**Density and lattice parameter a of crystals of space group Pmc2_1 that contain oxygen**

Below are 8 crystals of space group Pmc2_1 that contain oxygen. We calculated their density and lattice parameter a with PET-MAD-S 1.6, using UPET 0.3.1. The mean atomic mass does not come from the calculations. You can get it from the formula alone.

| crystal | density (g/cm³) | a (Å) | mean atomic mass (u) |
|---|---|---|---|
| MgZn3O4 | 5.00 | 3.2513 | 35.6 |
| TaSbO5 | 5.87 | 3.5052 | 54.7 |
| TaNbO5 | 4.69 | 3.6111 | 50.6 |
| ZnInNO | 6.31 | 3.4793 | 52.6 |
| MgZnO2 | 4.28 | 3.2654 | 30.4 |
| SrTaNO2 | 7.87 | 3.9709 | 62.9 |
| ZnGaNO | 5.88 | 3.2050 | 41.3 |
| ZnAlNO | 4.62 | 3.1396 | 30.6 |

SrTaNO2 has the largest lattice parameter a in the table, with 3.9709 Å. ZnAlNO has the smallest lattice parameter a, with 3.1396 Å. Compare the mean atomic mass and lattice parameter a columns. Mostly, where the mean atomic mass is higher, the lattice parameter a is larger too. Take ZnGaNO and MgZnO2. The mean atomic mass of ZnGaNO is higher (41.3 u vs. 30.4 u), but its lattice parameter a is smaller (3.2050 Å vs. 3.2654 Å). This goes against the trend. Down one group, with all else fixed: ZnAlNO 3.1396 Å, ZnGaNO 3.2050 Å, ZnInNO 3.4793 Å. The lattice parameter a increases at each step.